Calculated band gaps of crystals that contain lithium

The table gives band gaps for 12 crystals that contain lithium, calculated with PBE in ABINIT. The column of mean atomic mass needs no calculation, only the formula. Not all of these crystals need be possible to make. Some of them exist only on paper, and calculations like these cannot tell which.

```
crystal,structure,band gap (eV),mean atomic mass (u)
LiFePO4,Pnma,0.4,22.5
LiMg,P4/mmm,0.0,15.6
Li5SbO5,C2/m,3.0,21.5
LiAs,P4/mmm,0.0,40.9
LiAl2AgSi2,P-3m1,0.0,37.5
NaLiSi2,Imm2,0.2,21.5
LiAl3,Cu3Au type,0.0,22.0
LiAlSe2,R3m,0.7,48.0
LiInO,P4/mmm,0.0,45.9
LiTaNbAgO6,R3,2.3,48.5
LiScAs2O7,C2,3.5,28.5
CsLiSO,P3m1,0.9,47.0
```

There is no clear relation between the band gap and the mean atomic mass in this table. Among the crystals, the 6 that contain oxygen average 1.7 eV in band gap. The others average 0.1 eV.